The density, mean nearest-neighbour distance and formation energy of 8 crystals of space group P2/m were computed in the unnamed plane-wave code at the PBEsol level and are listed here.

```
crystal,density (g/cm³),mean nearest-neighbour distance (Å),formation energy (eV/atom)
Nb2O5,4.6,1.9285,-2.69
HfNbW2O8,9.1,1.9907,-2.39
AlCuSO,4.4,2.0237,-1.20
TaNb2C3,10.1,2.2177,-0.66
ZrWTe2Se2,8.0,2.6414,-0.56
CrMoGe2S2,5.8,2.3525,-0.16
TiTaW2,15.4,2.7337,-0.04
W3Mo,17.2,2.7222,0.00
```

Crystals with a higher formation energy mostly have a higher density as well. The tendency fails for CrMoGe2S2 and HfNbW2O8. Although CrMoGe2S2 has the higher formation energy, -0.16 eV/atom against -2.39 eV/atom, its density of 5.8 g/cm³ is lower than the 9.1 g/cm³ of HfNbW2O8.

The density ranges from 4.4 g/cm³ for AlCuSO to 17.2 g/cm³ for W3Mo. Averaged over the 4 crystals that contain tungsten, the density is 12.4 g/cm³, against 6.2 g/cm³ for the rest. Not all of these crystals are necessarily makeable, and calculations like these cannot tell. Some exist only on paper.